GPAW 26.7.0 calculations with PBE give the ionisation energy, electron affinity and band gap of the 12 films that contain silicon listed here.

```
crystal,crystal structure,film,ionisation energy (eV),electron affinity (eV),band gap (eV)
TiSiC2(11-20),P3m1,6.4 Å,4.3,3.5,0.83
Si7Ge(010),Cmm2,"19.0 Å, H-capped",4.4,3.9,0.44
SiGe(0001),R-3m,"12.9 Å, H-capped",4.6,3.6,1.00
Si2GeC(110),Pmc2_1,6.0 Å,4.9,4.5,0.39
SiGe3(10-10),P6_3mc,"3.5 Å, H-capped",4.9,3.3,1.63
ZnSiP2(11-20),P3m1,9.5 Å,4.9,4.8,0.17
CdSiAs2(110),I-42d,6.3 Å,5.1,4.6,0.47
SiC(10-10),P6_3mc,"5.4 Å, H-capped",5.1,1.9,3.16
SiGeSn2(110),Imm2,"4.1 Å, H-capped",5.7,3.4,2.33
Al4SiO8(001),C2/m,14.8 Å,6.5,3.9,2.57
Lu2Si2O7(110),C2/m,10.7 Å,6.5,2.5,4.03
LaNbSi2O8(100),I-4m2,10.4 Å,6.9,4.5,2.37
```

Among these crystals, Lu2Si2O7(110) shows the largest band gap and ZnSiP2(11-20) the smallest, with 4.03 eV and 0.17 eV. Crystals with a larger electron affinity mostly have a smaller band gap. One departure: LaNbSi2O8(100) exceeds TiSiC2(11-20) in electron affinity (4.5 eV against 3.5 eV), while its band gap of 2.37 eV is larger than the 0.83 eV of TiSiC2(11-20). Crystals that contain oxygen (3 in total) average 2.99 eV in band gap, the others 1.16 eV.